# Calculated minimum optical phonon frequency and elastic constant C13 for crystals that contain gallium

For 10 crystals that contain gallium, the table gives the minimum optical phonon frequency and elastic constant C13. These values come from calculations with PET-OMat-S, carried out in UPET.

```
crystal	structure	min. optical phonon at Γ (cm⁻¹)	C13 (GPa)
GaIn2As2N	P3m1	18.1	39
GaIn4Sb3As2	R3m	25.1	23
Ga7Sb3P4	R3m	29.9	30
AlGa4Sb3As2	R3m	32.7	23
La2Al3Ga3Pd4	P6/mmm	53.1	71
GaAlAs2	P3m1	62.7	26
GaCo3SnS2	R-3m	85.8	56
GaCu6Pt	P4/mmm	96.7	135
ZrGa2Fe2	I4/mmm	111.4	86
MnGa2Ru	P4/mmm	131.7	102
```

If we compare the elastic constant C13 with the minimum optical phonon frequency, we find that the two rise together for the most part. GaIn2As2N does not fit this tendency: its elastic constant C13 is higher than that of AlGa4Sb3As2 (39 GPa against 23 GPa), yet its minimum optical phonon frequency is lower (18.1 cm⁻¹ against 32.7 cm⁻¹). The minimum optical phonon frequency spans from 18.1 cm⁻¹ for GaIn2As2N up to 131.7 cm⁻¹ for MnGa2Ru.